# Calculated values of band gaps for crystals with the cubic perovskite structure that contain oxygen

The table reports band gaps for 10 crystals with the cubic perovskite structure that contain oxygen. These values were not measured but calculated, with G0W0@PBE in ABINIT. The calculations were carried out on structures that had already been relaxed with PBE. The column of mean atomic masses is given by the formula of each crystal rather than by the calculations.

| crystal | mean atomic mass (u) | band gap (eV) |
|---|---|---|
| SrHfO3 | 63 | 5.501 |
| SrZrO3 | 45 | 4.834 |
| CaZrO3 | 36 | 4.796 |
| YAlO3 | 33 | 4.566 |
| SrTiO3 | 37 | 3.201 |
| CaSnO3 | 41 | 2.828 |
| TaAgO3 | 67 | 2.577 |
| RbNbO3 | 45 | 2.087 |
| MgSnO3 | 38 | 2.046 |
| MgHfO3 | 50 | 1.730 |

The largest band gap in the table is found for SrHfO3 (5.501 eV), and the smallest band gap for MgHfO3 (1.730 eV). No clear relation between band gap and mean atomic mass is apparent in this table. When the table is divided into the 3 crystals that contain strontium and the others, mean band gaps of 4.512 eV and 2.947 eV are found, respectively.